The following table gives calculated values of the band gap, electron affinity and ionisation energy for 17 films with (001) faces. All calculations were carried out with HSE06@PBE in GPAW. The atomic positions and cells had been relaxed with PBEsol before the present calculations were made.

```
crystal,crystal structure,film,band gap (eV),electron affinity (eV),ionisation energy (eV)
LiF(001),rock salt,4.0 Å,8.7,0.77,9.5
ZrSiO4(001),I4_1/a,7.8 Å,6.3,2.42,8.7
NaF(001),rock salt,6.9 Å,7.7,0.94,8.6
Ga2O3(001),C2/m,11.3 Å,2.9,5.32,8.2
LaNbO4(001),I4_1/a,5.7 Å,6.2,1.69,7.9
Si5S2O8(001),–,"9 Å, S at the surface",4.2,3.71,7.9
Na3Ag2Cl5(001),–,"14 Å, Ag at the surface",3.2,3.70,6.9
MgS(001),rock salt,7.8 Å,3.9,2.36,6.2
CsI(001),rock salt,15.3 Å,4.9,1.26,6.1
CaMgO4(001),P2_1/c,7.7 Å,4.9,1.10,6.0
Ge(001),P4_32_12,"5.3 Å, H-capped",2.6,3.05,5.6
Ta3N5(001),–,"10 Å, Ta at the surface",2.4,3.00,5.4
Ba2ZnO3(001),C2/c,18.7 Å,4.0,1.40,5.4
Ba2SnO4(001),I4/mmm,19.9 Å,4.0,1.04,5.0
NaH(001),rock salt,16.8 Å,4.1,0.82,4.9
PbTe(001),rock salt,16.1 Å,1.1,3.58,4.7
LiMgN(001),Pnma,12.5 Å,1.3,2.32,3.6
```

As a tendency, the ionisation energy increased along with the band gap across the table. An exception was found in CaMgO4(001) and Ga2O3(001). Although the band gap was larger for CaMgO4(001) (4.9 eV) than for Ga2O3(001) (2.9 eV), the ionisation energy of CaMgO4(001) was lower: 6.0 eV against 8.2 eV.